### Crystals of space group Cmcm: volume per atom, density and band gap

With rev-vdW-DF2 in VASP, we calculate the volume per atom, density and band gap of 6 crystals of space group Cmcm and list them below.

\begin{tabular}{lrrr}
\hline
crystal & volume per atom (Å³) & density (g/cm³) & band gap (eV) \\
\hline
HgSe & 25.120 & 9.240 & 0.000 \\
GaP2N3 & 11.365 & 4.230 & 0.000 \\
CeTe3 & 30.826 & 7.042 & 0.000 \\
TiSe5 & 24.215 & 5.060 & 0.000 \\
CoBr2Cl & 23.892 & 4.417 & 0.649 \\
O & 12.157 & 2.185 & 1.074 \\
\hline
\end{tabular}

CeTe3 has the largest volume per atom in the table, 30.826 Å³, and GaP2N3 has the smallest volume per atom, 11.365 Å³. Crystals with a higher density mostly have a larger volume per atom as well. Compare HgSe and CeTe3. The density of HgSe is higher, 9.240 g/cm³ against 7.042 g/cm³, but its volume per atom is smaller: 25.120 Å³ against 30.826 Å³. Density equals the mean atomic mass divided by the volume per atom. With the mass in u and the volume in Å³, we multiply by 1.6605 to get g/cm³.